# A survey of band gaps in crystals that contain lead

Calculations with PW91 in GPAW 26.7.0 supplied the band gaps for the 17 crystals that contain lead listed here. All structures entered the calculations already relaxed, the relaxation having been done with r2SCAN. Unlike the other columns, the mean atomic mass was not calculated but derived from each formula.

```
crystal     structure  mean atomic mass (u)  band gap (eV)
Hg2PbTe2Se       Imm2                 157.1           0.42
Cd2PbTe2Se       Imm2                 127.7           1.00
Cs2PbPBr         Cmmm                 116.8           0.00
Zn2PbTe2Se       Imm2                 112.0           0.85
Ag2PbPBr         Cmmm                 106.8           0.00
Mg2PbTe2Se       Imm2                  98.3           1.45
Rb2PbPBr         Cmmm                  97.8           0.00
KScPb2Se6        Amm2                  97.2           0.00
GaGePbH          P3m1                  87.6           0.00
WPb2O5           C2/m                  84.8           2.94
HfSnPb2O6        Pmm2                  80.8           2.76
ScTaPb2O6      P4/mmm                  73.6           2.07
HfTi2Pb3O9       Cmmm                  69.3           2.10
Zr2TiPb3O9       Cmmm                  66.4           2.55
Zr2TiPb3O9         Pm                  66.4           2.57
Pb2SO5           C2/m                  65.8           3.19
PbTiO3           I4/m                  60.6           2.23
```

A larger band gap usually goes along with a lower mean atomic mass, although the pattern is not strict. The tendency does not hold everywhere. For Cd2PbTe2Se, the band gap is 1.00 eV, above the 0.00 eV of Rb2PbPBr, but the mean atomic mass of Cd2PbTe2Se, 127.7 u, is higher than that of Rb2PbPBr, 97.8 u. The sequence Zn2PbTe2Se 0.85 eV, Cd2PbTe2Se 1.00 eV, Hg2PbTe2Se 0.42 eV exchanges one element for the next one down its group, but the band gap changes direction along the way. For the 8 members of the table that contain oxygen, the mean band gap comes to 2.55 eV. The other crystals reach a mean of 0.41 eV.

Band gaps calculated with PW91 are usually smaller than those measured. Calculations of this kind cannot show whether all of these crystals can actually be made, and some of them exist only on paper.